Calculations with r2SCAN in VASP yielded the volume per atom and minimum direct gap of 9 crystals of space group P-42_1m that contain oxygen, which are listed below.

| crystal | volume per atom (Å³) | minimum direct gap (eV) |
|---|---|---|
| Sr2MgSn2O7 | 16.6 | 2.892 |
| ZrHfO4 | 12.6 | 4.306 |
| Ba2MgGe2O7 | 16.3 | 4.474 |
| MgAs2O6 | 9.7 | 0.800 |
| GeSnO4 | 10.7 | 1.778 |
| Ba2CdGe2O7 | 17.4 | 3.597 |
| SnSiO4 | 9.8 | 2.861 |
| Sr2MgGe2O7 | 14.9 | 4.421 |
| TiGeO4 | 9.9 | 1.966 |

The largest minimum direct gap in the table is that of Ba2MgGe2O7, at 4.474 eV, whereas MgAs2O6, at 0.800 eV, has the smallest. There is a tendency for the volume per atom to increase along with the minimum direct gap: crystals with a larger minimum direct gap mostly have a larger volume per atom. An exception is ZrHfO4: its minimum direct gap (4.306 eV) is larger than that of Sr2MgSn2O7 (2.892 eV), yet its volume per atom (12.6 Å³) is smaller than that of Sr2MgSn2O7 (16.6 Å³). Although Sr2MgSn2O7 and SnSiO4 have nearly the same minimum direct gap (2.892 eV and 2.861 eV), their volume per atom differs markedly (16.6 Å³ and 9.8 Å³).